# Mean nearest-neighbour distance, shear modulus, maximum zone-centre phonon frequency without LO shift and Debye temperature computed for crystals of four elements

The table lists mean nearest-neighbour distance, shear modulus, maximum zone-centre phonon frequency without LO shift and Debye temperature for 12 crystals of four elements, calculated with PET-MAD-S 1.6 in UPET.

\begin{tabular}{lrrrrr}
\hline
crystal & structure & mean nearest-neighbour distance (Å) & shear modulus (GPa) & max. phonon at Γ, no LO shift (cm⁻¹) & elastic Debye temperature (K) \\
\hline
Ti2Ta2CN3 & Pmm2 & 2.13 & 154.06 & 662 & 587.61 \\
Hf4TiC2N3 & R3m & 2.24 & 159.25 & 661 & 532.92 \\
Cs2SBrF6 & Fm-3m & 2.20 & 7.54 & 610 & 169.05 \\
Al6BAs6P & Imm2 & 2.38 & 46.92 & 570 & 427.41 \\
Ta2NbWS8 & P2/m & 2.42 & 66.58 & 449 & 392.30 \\
Na2LiSc3S6 & P2/m & 2.55 & 52.83 & 412 & 536.51 \\
V3W2MoSi3 & I4mm & 2.61 & 100.09 & 378 & 452.64 \\
AlGaIn4As6 & P3m1 & 2.55 & 29.57 & 366 & 264.32 \\
PdRuSiGe & P2\_1 & 2.47 & 74.32 & 322 & 393.95 \\
MgZn5Te5S & P3m1 & 2.58 & 21.86 & 316 & 227.55 \\
Cs2Rb2PBr & R-3m & 3.48 & 3.77 & 178 & 100.53 \\
Sn6Te2Se3S & C2/m & 2.99 & 22.14 & 153 & 208.96 \\
\hline
\end{tabular}

The largest value of maximum zone-centre phonon frequency without LO shift is found for Ti2Ta2CN3, the smallest for Sn6Te2Se3S. The two values are 662 cm⁻¹ and 153 cm⁻¹. In general, where the maximum zone-centre phonon frequency without LO shift is higher, the mean nearest-neighbour distance is smaller. Compare V3W2MoSi3 (maximum zone-centre phonon frequency without LO shift 378 cm⁻¹, mean nearest-neighbour distance 2.61 Å) with PdRuSiGe (maximum zone-centre phonon frequency without LO shift 322 cm⁻¹, mean nearest-neighbour distance 2.47 Å). Here the crystal with the higher maximum zone-centre phonon frequency without LO shift has the larger mean nearest-neighbour distance.